The table lists 11 crystals that contain selenium together with their volume per atom, band gap and density, calculated with PBE+D3 in SIESTA. The column of mean atomic masses does not derive from the calculations. It follows from the composition given by the formula.

```
crystal,structure,volume per atom (Å³),band gap (eV),mean atomic mass (u),density (g/cm³)
ZnCdTeSe,R3m,29.214,0.784,96.09,5.5
Ba3Se2S,P-6m2,34.699,2.325,100.33,4.8
In4TeSe2S,P3m1,30.883,0.149,97.11,5.2
Be2SeS,P-4m2,15.225,2.564,32.26,3.5
Sb4SeS3I4,Pm,31.066,1.315,97.48,5.2
BiSbTe2Se,P2/m,31.706,0.000,132.98,7.0
Cd5SnSe4S2,P3m1,28.477,0.787,88.40,5.2
BiSb3Te2Se4,Pm,30.097,0.316,114.53,6.3
Ga3In5Se5S3,Pm,27.285,0.463,79.64,4.8
MgSe,rock salt,20.729,1.880,51.64,4.1
In3Sb3Te8Se,Cm,31.641,0.000,120.63,6.3
```

Averaged over the 5 crystals that contain tellurium, the band gap is 0.250 eV, compared with 1.556 eV for the others. The density and the band gap tend to move in opposite directions across the table. Of Sb4SeS3I4 and Ga3In5Se5S3, it is Sb4SeS3I4 that has the higher density (5.2 g/cm³, against 4.8 g/cm³ for Ga3In5Se5S3). Its band gap, however, is larger: 1.315 eV against 0.463 eV.